### Calculated ionisation energy, electron affinity and minimum direct gap of films with (110) faces

Calculations with r2SCAN, carried out in the unnamed code, yielded the ionisation energy, electron affinity and minimum direct gap of the 10 films with (110) faces shown in the table.

```
crystal      crystal structure              film  ionisation energy (eV)  electron affinity (eV)  minimum direct gap (eV)
ScPdSb(110)       half-Heusler             4.4 Å                   4.090                   3.439                     0.66
CuCl(110)          zinc blende             7.5 Å                   5.413                   3.451                     1.96
Sn(110)                diamond  11.8 Å, H-capped                   4.596                   4.046                     0.55
C(110)                 diamond   8.8 Å, H-capped                   3.126                   0.613                     2.51
LiH(110)             rock salt             8.5 Å                   4.636                   0.829                     3.81
Mg2C(110)         antifluorite            15.3 Å                   4.084                   3.152                     0.93
HfSnO4(110)           I4_1/amd             9.6 Å                   7.459                   4.890                     2.62
ZrTiO4(110)               C2/m            11.0 Å                   7.332                   3.645                     3.73
TiO2(110)                 C2/m            10.7 Å                   7.607                   4.415                     3.24
SiGe(110)          zinc blende  17.8 Å, H-capped                   4.533                   3.483                     1.07
```

The largest electron affinity in the table is found for HfSnO4(110) (4.890 eV), the smallest for C(110) (0.613 eV). A general tendency is observed for the ionisation energy and the electron affinity to rise together. An exception is formed by CuCl(110) and Sn(110): CuCl(110) has the higher ionisation energy (5.413 eV against 4.596 eV), yet its electron affinity is smaller (3.451 eV against 4.046 eV). Likewise, LiH(110) is found to have a higher ionisation energy than ScPdSb(110), 4.636 eV as opposed to 4.090 eV, while its electron affinity is nevertheless smaller, with 0.829 eV for LiH(110) and 3.439 eV for ScPdSb(110). A mean electron affinity of 4.317 eV is found for the 3 crystals that contain oxygen. The others average 2.716 eV.